# Table of ionisation energy and band gap: films that contain antimony

This table holds calculated ionisation energy and band gap for 7 films that contain antimony. The method is PW91, and the program is SIESTA. Structures were relaxed beforehand with PBE.

```json
[
  {"crystal": "Al5Ga5In5Sb6As9(010)", "crystal structure": "–", "film": "10 Å, Sb at the surface", "ionisation energy (eV)": 4.28, "band gap (eV)": 0.35},
  {"crystal": "AlGa2SbP2(11-20)", "crystal structure": "P3m1", "film": "8.1 Å", "ionisation energy (eV)": 4.92, "band gap (eV)": 1.00},
  {"crystal": "AlInSbAs(11-20)", "crystal structure": "R3m", "film": "4.4 Å", "ionisation energy (eV)": 5.10, "band gap (eV)": 1.59},
  {"crystal": "Al3Ga2Sb3As2(010)", "crystal structure": "Cm", "film": "8.5 Å", "ionisation energy (eV)": 4.81, "band gap (eV)": 0.96},
  {"crystal": "Ga3SbP2(110)", "crystal structure": "–", "film": "12 Å, Sb at the surface", "ionisation energy (eV)": 4.00, "band gap (eV)": 0.30},
  {"crystal": "GaSb(110)", "crystal structure": "zinc blende", "film": "8.8 Å", "ionisation energy (eV)": 4.46, "band gap (eV)": 0.60},
  {"crystal": "Li2TaSbO6(11-20)", "crystal structure": "R-3", "film": "7.8 Å", "ionisation energy (eV)": 7.12, "band gap (eV)": 1.97}
]
```

Ionisation energy ranges from 4.00 eV for Ga3SbP2(110) to 7.12 eV for Li2TaSbO6(11-20). Ranking by ionisation energy and ranking by band gap give the same sequence throughout.